The table lists the density of states near the Fermi level and mean nearest-neighbour distance of 11 crystals of two elements, calculated with vdW-DF-cx in SIESTA 5.4.2.

| crystal | structure | DOS within 0.2 eV of the Fermi level (states/eV per atom) | mean nearest-neighbour distance (Å) |
|---|---|---|---|
| NbV | Cmmm | 1.5 | 2.655 |
| NbS2 | P6_3/mmc | 0.9 | 2.477 |
| CoN2 | CdI2 type | 0.8 | 1.890 |
| BiI2 | I4/mmm | 0.6 | 3.377 |
| SrAl2 | cubic Laves | 0.5 | 3.075 |
| PtTe2 | CdI2 type | 0.4 | 2.732 |
| Nb2S5 | I4/mmm | 0.4 | 2.322 |
| PtGe | zinc blende | 0.4 | 2.421 |
| TaIr3 | Cu3Au type | 0.4 | 2.753 |
| LiCu | R-3m | 0.3 | 2.584 |
| TiSi2 | Cmcm | 0.3 | 2.505 |

Of the crystals listed, BiI2 has the largest mean nearest-neighbour distance (3.377 Å) and CoN2 the smallest (1.890 Å). The values show no systematic dependence of the mean nearest-neighbour distance on the density of states near the Fermi level.